Using the unnamed code, r2SCAN calculations were carried out for 14 films with (100) faces that contain oxygen. The table holds their calculated surface energy, ionisation energy and mean nearest-neighbour distance.

```
crystal          crystal structure    film  surface energy (J/m²)  ionisation energy (eV)  mean nearest-neighbour distance (Å)
SnO2(100)                   rutile   9.7 Å                    1.5                     8.4                               2.0277
Li2ScInO4(100)               I-4m2  10.6 Å                    1.0                     5.4                               2.1060
CO2(100)                  P4_12_12  10.2 Å                   -0.5                     9.7                               1.3148
ThSO(100)                   P4/nmm   9.8 Å                    1.2                     5.1                               2.5106
Ta2O5(100)                    Cmmm   9.7 Å                    0.9                     6.4                               1.9162
Sr3SiO(100)                   Pnma   7.1 Å                    0.6                     2.0                               2.5969
HfO2(100)                 P4_2/nmc   3.6 Å                    1.1                     6.4                               1.9823
CeO2(100)                 I4_1/amd   8.5 Å                    0.7                     5.6                               2.1486
SnSiO4(100)                    I-4   7.9 Å                    0.5                     8.8                               1.6716
ScHfTaO6(100)               P4_2nm   4.8 Å                    1.3                     8.0                               1.9124
Al2In2S5O(100)                  C2  18.1 Å                    0.5                     5.9                               2.2253
ZnO(100)                  P4_2/mnm  11.0 Å                    0.8                     5.7                               1.9000
LaTaSiGeO8(100)              I-4m2   6.9 Å                    0.7                     7.4                               1.7743
SiGeN2O(100)                  P2_1   4.8 Å                    1.8                     7.1                               1.6476
```

The highest ionisation energy in the table belonged to CO2(100) (9.7 eV), the lowest to Sr3SiO(100) (2.0 eV). The ionisation energy mostly fell as the mean nearest-neighbour distance rose across the table. SnO2(100) (mean nearest-neighbour distance 2.0277 Å, ionisation energy 8.4 eV) and ZnO(100) (mean nearest-neighbour distance 1.9000 Å, ionisation energy 5.7 eV) did not fit: the crystal with the larger mean nearest-neighbour distance had the higher ionisation energy.